Formation energy, mean nearest-neighbour distance and minimum direct gap across a set of crystals of four elements

Listed below are formation energy, mean nearest-neighbour distance and minimum direct gap of 14 crystals of four elements. Every value was calculated with PBEsol using VASP.

| crystal | formation energy (eV/atom) | mean nearest-neighbour distance (Å) | minimum direct gap (eV) |
|---|---|---|---|
| SrSnNCl (R3m) | -0.9713 | 2.5773 | 1.596 |
| Ga2HgPb2O6 (R-3m) | -1.0818 | 1.9383 | 1.357 |
| AlIn3AsP3 (Aem2) | -0.2794 | 2.4499 | 0.844 |
| Li3TlH8N4 (I-4) | -0.4298 | 1.3365 | 1.676 |
| CsSnI2Cl (Pmmm) | -1.2052 | 3.1629 | 1.604 |
| BeAg2SnSe4 (I-4) | -0.3441 | 2.3673 | 0.364 |
| HfSn2Pb3O9 (P4/mmm) | -1.8543 | 2.2059 | 2.461 |
| Ba2SrTi3O9 (P4/mmm) | -3.2378 | 2.1304 | 1.955 |
| ZrHf2Pb3O9 (Cmmm) | -2.5955 | 2.1794 | 2.382 |
| AlGa2In2As5 (Cm) | -0.2790 | 2.4855 | 0.177 |
| Cd2Sn2AsP3 (C2) | -0.0834 | 2.5399 | 0.148 |
| ScGaB2N4 (Amm2) | -0.7491 | 1.7161 | 1.936 |
| LiMgHBr2 (P2/m) | -1.1089 | 2.3264 | 4.006 |
| Mg2Zn2CdSe5 (R3m) | -0.8429 | 2.4987 | 1.024 |

The formation energy is highest for Cd2Sn2AsP3 (-0.0834 eV/atom) and lowest for Ba2SrTi3O9 (-3.2378 eV/atom). A tendency is clear: where the minimum direct gap is larger, the formation energy is mostly lower. Li3TlH8N4 runs against this: its minimum direct gap is larger than that of Ga2HgPb2O6 (1.676 eV against 1.357 eV), yet its formation energy, -0.4298 eV/atom, is higher than the -1.0818 eV/atom of Ga2HgPb2O6. A clear contrast appears between Ba2SrTi3O9 and ScGaB2N4: nearly equal in minimum direct gap (1.955 eV, 1.936 eV), they differ in formation energy (-3.2378 eV/atom, -0.7491 eV/atom).